**Computed surface energy and band gap for films with (010) faces that contain oxygen**

Using VASP with PBEsol, the surface energy and band gap were computed for 19 films with (010) faces that contain oxygen. The table below summarises the results.

```
crystal         crystal structure    film  surface energy (J/m²)  band gap (eV)
SiO2(010)                  Pna2_1  14.1 Å                   2.03           3.77
TiO2(010)                    Pnma   3.7 Å                   0.38           3.48
Y3AlO6(010)                    Cm   6.9 Å                   0.81           3.09
SiGeO4(010)                    Pc  14.2 Å                   1.52           2.92
LaCO(010)                    C2/m   5.9 Å                   0.89           2.64
HfO2(010)                P2_12_12   5.1 Å                   2.68           2.18
Li2TiO3(010)                 C2/c   8.6 Å                   2.09           2.15
ScAlCu2O4(010)               C2/m   4.5 Å                   1.22           1.83
NaNO2(010)                   Imm2   8.1 Å                   0.35           1.77
MgSnO2(010)                P2_1/m   7.1 Å                   0.79           1.72
In4Te3O3(010)                  Cm   4.2 Å                   0.29           1.46
Zn3CdO4(010)                   Cm   6.6 Å                   0.89           1.13
Sn2PbO3(010)               P2_1/m   5.9 Å                   0.49           0.95
ZrGeO4(010)                  Cmmm  10.0 Å                   1.26           0.69
Ag2O3(010)                   Fdd2   9.6 Å                   1.16           0.15
PtRhO4(010)                  Cmmm   6.4 Å                   1.13           0.00
RhIrO4(010)                  Cmmm   9.5 Å                   1.36           0.00
TiIrO4(010)                P2_1/c   9.2 Å                   1.52           0.00
Li2VMoO4(010)                C2/m   6.9 Å                   1.64           0.00
```

The surface energy and the band gap did not appear to be related in any clear way for these crystals.